## Values of minimum direct gap and formation energy across crystals of space group Cm

For 10 crystals of space group Cm, the minimum direct gap and formation energy were calculated with PBEsol using the unnamed plane-wave code and are given below. Calculations of this kind do not establish whether all of these crystals can be synthesised, and some exist only on paper.

```
crystal,minimum direct gap (eV),formation energy (eV/atom)
YSc2GaSiO8,3.52,-2.919
HfTi3S8,0.65,-1.268
Sc2AlBN4,2.41,-1.238
ZnBe2CdTe3Se,1.57,-0.428
Al3Ga5As4P4,1.42,-0.407
AlGa2InAsP3,1.31,-0.363
AlGaIn3N5,0.40,-0.362
Al3InAs4,1.19,-0.359
AlGa4SbAs4,0.31,-0.278
AlGa3In2As6,0.15,-0.264
```

Among these crystals, the minimum direct gap of YSc2GaSiO8 is largest, at 3.52 eV. That of AlGa3In2As6 is smallest, at 0.15 eV. A higher formation energy mostly goes with a smaller minimum direct gap. Compared with HfTi3S8, Al3Ga5As4P4 has a higher formation energy, -0.407 eV/atom against -1.268 eV/atom, and nevertheless a larger minimum direct gap, 1.42 eV against 0.65 eV.